The values below were calculated, not measured. They cover surface energy, maximum atomic spin moment, work function and density of states near the Fermi level for 6 films that contain oxygen and were obtained with r2SCAN in VASP.

| crystal | crystal structure | film | surface energy (J/m²) | max. spin moment of an atom (μB) | work function (eV) | DOS within 0.2 eV of the Fermi level (states/eV per atom) |
|---|---|---|---|---|---|---|
| CrO2(100) | P4_2/mnm | 11.0 Å | 1.32 | 2.4 | 6.617 | 0.31 |
| TiRuO4(010) | Cmmm | 9.9 Å | 0.77 | 1.6 | 5.905 | 0.29 |
| VO2(101) | P4_2/mnm | 4.8 Å | 1.04 | 1.1 | 5.371 | 0.22 |
| CoPtO2(11-20) | R-3m | 8.4 Å | 1.74 | 2.2 | 4.698 | 0.35 |
| CrAg2O2(10-10) | P-3m1 | 10.1 Å | 1.18 | 2.8 | 4.601 | 0.25 |
| Sr2VO4(001) | I4/mmm | 18.9 Å | 0.72 | 1.0 | 1.959 | 0.32 |

In most pairs of crystals, the one with the larger maximum atomic spin moment also had the higher surface energy. Against this tendency, CrAg2O2(10-10) had a larger maximum atomic spin moment than CoPtO2(11-20) (2.8 μB and 2.2 μB) but a lower surface energy (1.18 J/m² and 1.74 J/m²).